Crystals that contain iodine and their band gap and mean nearest-neighbour distance

This section reports the band gap and mean nearest-neighbour distance of 7 crystals that contain iodine. The values were computed at the LDA level using GPAW.

```
crystal,structure,band gap (eV),mean nearest-neighbour distance (Å)
AgI,zinc blende,1.06,2.757
WAsI,P-6m2,0.00,2.652
FePb2I6,Fm-3m,0.00,2.761
Ca2PI,R-3m,1.34,2.916
SrPbPI,Pmm2,0.00,2.841
TlI,CsCl type,1.04,3.515
AgI,wurtzite,1.09,2.756
```

The band gap hardly separates AgI (zinc blende) (1.06 eV) from TlI (1.04 eV). The mean nearest-neighbour distance does, with 2.757 Å against 3.515 Å. In this table, the band gap and the mean nearest-neighbour distance show no clear relation.

The band gaps obtained with LDA usually fall below the measured ones.